Listed below are the elastic constant C11 and formation energy of 7 crystals that contain cadmium, as calculated with PBEsol in the unnamed plane-wave code.

\begin{tabular}{lrrr}
\hline
crystal & structure & C11 (GPa) & formation energy (eV/atom) \\
\hline
CdAg2SnTe4 & I-42m & 55 & -0.155 \\
HfCdO3 & R3c & 313 & -2.534 \\
CdSnSeS & R3m & 102 & -0.473 \\
CdPbP2 & I-42d & 77 & 0.113 \\
AlInCdO4 & R3m & 216 & -1.929 \\
CdSn2Se2S & P3m1 & 96 & -0.455 \\
Cd3SeS2 & P-3m1 & 124 & -0.526 \\
\hline
\end{tabular}

The highest formation energy in the table belongs to CdPbP2, at 0.113 eV/atom, and the lowest to HfCdO3, at -2.534 eV/atom. As a tendency, formation energy drops as elastic constant C11 grows. Entries with a higher elastic constant C11 generally show a lower formation energy. Against this tendency, CdPbP2 has a higher elastic constant C11 than CdAg2SnTe4 (77 GPa against 55 GPa) but a higher formation energy (0.113 eV/atom against -0.155 eV/atom).